### Crystals of space group P2_13: calculated mean nearest-neighbour distance, density and formation energy

We calculated the mean nearest-neighbour distance, density and formation energy of 10 crystals of space group P2_13 with MACE-MPA-0 in MACE 0.3.16. The results are collected in the table. Mean atomic masses are obtained from the chemical formula, not from the calculations.

```
crystal,mean atomic mass (u),mean nearest-neighbour distance (Å),density (g/cm³),formation energy (eV/atom)
PdSnSe,101,2.640,7.7,-0.4845
MoSi,62,2.445,7.1,-0.3989
GaPt,132,2.622,14.5,-0.6563
PtSnSe,131,2.640,10.1,-0.5386
CoSi,44,2.315,6.7,-0.6128
AlCo,43,2.403,5.9,-0.4412
CoGe,66,2.390,8.8,-0.2054
PtBiTe,177,2.793,11.4,-0.3679
NiSnSe,85,2.491,7.5,-0.3223
MnSi,42,2.294,5.9,-0.5112
```

Crystals with a higher density mostly have a higher mean atomic mass as well. GaPt does not follow this tendency: its density is higher than that of PtBiTe (14.5 g/cm³ compared with 11.4 g/cm³), yet its mean atomic mass is lower (132 u compared with 177 u). Although its atoms are heavier, PtBiTe is less dense than GaPt because they take up more room, with a volume per atom of 25.902 Å³ against 15.214 Å³. The density increases steadily down the group in the series NiSnSe 7.5 g/cm³, PdSnSe 7.7 g/cm³, PtSnSe 10.1 g/cm³.